# Calculated ionisation energy and band gap of films that contain arsenic

The table below lists the ionisation energy and band gap of 14 films that contain arsenic, all calculated with HSE06@PBE in GPAW. Before these calculations, all structures were relaxed with PBEsol.

| crystal | crystal structure | film | ionisation energy (eV) | band gap (eV) |
|---|---|---|---|---|
| AlGa4InAs2P4(010) | Cm | 5.9 Å | 5.60 | 0.7 |
| Ga5SbAs4(010) | Imm2 | 10.2 Å | 4.88 | 0.9 |
| AlGaSbAs(11-20) | P3m1 | 6.2 Å | 5.36 | 0.9 |
| BAs(110) | zinc blende | 16.9 Å | 5.40 | 1.0 |
| Al5AsP4(100) | I-4 | 17.4 Å | 5.57 | 1.1 |
| Sr3As4(010) | Fdd2 | 13.3 Å | 3.71 | 1.2 |
| AlGaInAs3(100) | Imm2 | 10.3 Å | 5.31 | 1.3 |
| In2AsP(110) | I-42d | 8.5 Å | 5.39 | 1.6 |
| Ga2AsP(010) | Cm | 17.6 Å | 5.42 | 1.8 |
| Al2In3As2P3(010) | Cm | 8.2 Å | 5.68 | 2.0 |
| Al2InAsP2(100) | Imm2 | 8.0 Å | 5.86 | 2.0 |
| Ga2InAs2P(100) | Imm2 | 4.0 Å | 5.62 | 2.2 |
| AlIn4As2P3(010) | Cm | 4.2 Å | 5.78 | 2.4 |
| Cd2As2O7(110) | C2/m | 16.4 Å | 8.51 | 3.5 |

In general, a higher ionisation energy goes along with a larger band gap in this set. AlGa4InAs2P4(010) and AlGaInAs3(100) go against this: AlGa4InAs2P4(010) has the higher ionisation energy of the two (5.60 eV against 5.31 eV), yet its band gap is smaller (0.7 eV against 1.3 eV). Although the ionisation energy of AlGa4InAs2P4(010) (5.60 eV) is almost equal to that of Ga2InAs2P(100) (5.62 eV), their band gaps differ markedly, at 0.7 eV and 2.2 eV. The ionisation energy is highest for Cd2As2O7(110), at 8.51 eV, and lowest for Sr3As4(010), at 3.71 eV.